# Band gap and volume per atom of crystals that contain iodine, calculated values

For 7 crystals that contain iodine, the band gap and volume per atom listed here were obtained from calculations with PBEsol, carried out in VASP.

```
crystal     structure  band gap (eV)  volume per atom (Å³)
KI        zinc blende           3.93                  60.8
ZrPbI6          Fm-3m           1.54                  53.6
NaI          P6_3/mmc           3.47                  40.4
Na2I     antifluorite           0.00                  39.8
MgI            P4/nmm           0.00                  33.4
CaAgI          P4/nmm           0.00                  29.0
CuI         NiAs type           0.51                  22.2
```

A tendency is apparent: the volume per atom is mostly larger in those crystals where the band gap is larger. Compare CuI and Na2I: the band gap is larger for CuI (0.51 eV against 0.00 eV), whereas the volume per atom of CuI is smaller (22.2 Å³ against 39.8 Å³). This does not follow the tendency.